### The elastic constant C33, minimum optical phonon frequency and Debye temperature of crystals that contain palladium from calculation

For 10 crystals that contain palladium, the elastic constant C33, minimum optical phonon frequency and Debye temperature were computed with MACE 0.3.16 using MACE-MPA-0. The values are collected in the table below.

| crystal | structure | C33 (GPa) | min. optical phonon at Γ (cm⁻¹) | elastic Debye temperature (K) |
|---|---|---|---|---|
| Fe3Co2Pd | P-3m1 | 342.8 | 126 | 402 |
| Co2NiPd | R-3m | 305.7 | 46 | 410 |
| FeCo3Ni3Pd | P4mm | 274.7 | 124 | 462 |
| Fe3Co2Pd7 | P-4m2 | 243.8 | 82 | 386 |
| Co2PdRuSi8 | P4/mmm | 198.4 | 83 | 383 |
| Al2Pd9Ge | P4/mmm | 197.5 | 61 | 323 |
| ScPdSi | P-62m | 176.2 | 98 | 432 |
| Zr3Al3Cu2Pd | P-62m | 164.1 | 102 | 375 |
| InAuPdSn | P3m1 | 152.0 | 73 | 164 |
| Y3Zn2Pd | P4/mmm | 88.2 | 61 | 267 |

No crystal in the table exceeds FeCo3Ni3Pd in Debye temperature (462 K), and none falls below InAuPdSn (164 K). The table shows a general tendency for the elastic constant C33 to rise with the Debye temperature, even if individual crystals depart from it.

Counter to this trend, the Debye temperature of ScPdSi (432 K) is higher than that of Fe3Co2Pd7 (386 K), and yet the elastic constant C33 of ScPdSi (176.2 GPa) is lower than that of Fe3Co2Pd7 (243.8 GPa). Averaged over the 5 crystals that contain cobalt, the Debye temperature is 409 K, whereas the others average 312 K.